We ran MACE-MPA-0 calculations in MACE on 8 crystals of three elements, and the table shows the resulting density, minimum optical phonon frequency and formation energy.

| crystal | structure | density (g/cm³) | min. optical phonon at Γ (cm⁻¹) | formation energy (eV/atom) |
|---|---|---|---|---|
| WMoB2 | I-4m2 | 12.0 | 134 | -0.448 |
| NiPtRu2 | Cm | 13.8 | 96 | 0.056 |
| Fe3Co2Ni7 | Pmmm | 8.6 | 110 | -0.067 |
| Nb6GaIn | Pm-3 | 8.5 | 37 | -0.094 |
| Pb6SeS5 | P-3m1 | 7.4 | 16 | -0.547 |
| CaOsS3 | I4/mcm | 5.7 | -121 | -0.714 |
| LiTaO3 | R3c | 7.2 | 132 | -2.878 |
| ZrVCu6 | Pmm2 | 8.0 | 103 | 0.003 |

Sorting the table by density shows the formation energy mostly rising with it, so crystals with a higher density usually have a higher formation energy. One exception to this is WMoB2, which has a higher density than ZrVCu6 (12.0 g/cm³ against 8.0 g/cm³), yet its formation energy of -0.448 eV/atom is lower than the 0.003 eV/atom of ZrVCu6.

A negative number in the frequency column stands for an imaginary phonon frequency, so a structure that shows one is not stable in this form.